**Crystals of space group Fm-3m: lattice parameter a and density**

I computed lattice parameter a and density for 8 crystals of space group Fm-3m with PBEsol+D3, using GPAW 26.7.0. The results are in the table. The mean atomic mass is not a calculated result. It follows from the formula.

```
crystal  mean atomic mass (u)  a (Å)  density (g/cm³)
Fe3Ge                    60.0  5.614            9.015
Ti3Ta                    81.1  6.359            8.384
AlNi3                    50.8  5.562            7.834
AlCu3                    54.4  5.705            7.788
Mn3Si                    48.2  5.547            7.505
Ti3Sn                    65.6  6.432            6.548
Ti3Si                    42.9  6.140            4.926
Ti3Al                    42.6  6.293            4.545
```

Where the density is higher, the mean atomic mass is mostly higher as well. Compare AlNi3 and Ti3Sn. The density of AlNi3 is higher (7.834 g/cm³ against 6.548 g/cm³), but its mean atomic mass, 50.8 u, is lower than that of Ti3Sn, 65.6 u. I note that Ti3Sn has the heavier atoms and still the lower density. The reason is the space per atom, 16.6 Å³ for Ti3Sn compared with 10.8 Å³ for AlNi3. 4 crystals contain titanium. Their density averages 6.101 g/cm³, against 8.036 g/cm³ for the remaining ones.